### The mean nearest-neighbour distance and minimum direct gap of crystals that contain titanium

With LDA in GPAW, the mean nearest-neighbour distance and minimum direct gap were calculated for 13 crystals that contain titanium, and the table collects the results.

```
crystal    structure  mean nearest-neighbour distance (Å)  minimum direct gap (eV)
TiAl2Ru        F-43m                                 2.62                    0.498
ZrHf2TiS8      P-42m                                 2.43                    0.529
CaTiSO2       P4/mmm                                 2.17                    1.130
CaTi2PbO6      I-42m                                 2.05                    1.764
TiO2          rutile                                 1.93                    1.852
CaTi2PbO6     P4/mmm                                 2.07                    2.106
PbTiO3           R3m                                 1.98                    2.114
PbTiO3          Amm2                                 1.97                    2.134
HfTiO4          Cmmm                                 1.97                    2.265
HfTiO4       P-42_1m                                 1.96                    2.473
TiO2            Pbcn                                 1.86                    2.724
ZrHf2TiO8       Immm                                 1.99                    2.732
TiSi2O6           C2                                 1.64                    4.532
```

The minimum direct gap of TiSi2O6, 4.532 eV, is the largest in the table, and that of TiAl2Ru, 0.498 eV, is the smallest. On the whole, the mean nearest-neighbour distance falls as the minimum direct gap rises, though not in every case. A counterexample is ZrHf2TiO8, whose minimum direct gap of 2.732 eV is larger than the 1.852 eV of TiO2 (rutile), while its mean nearest-neighbour distance, 1.99 Å, is larger than the 1.93 Å found for TiO2 (rutile).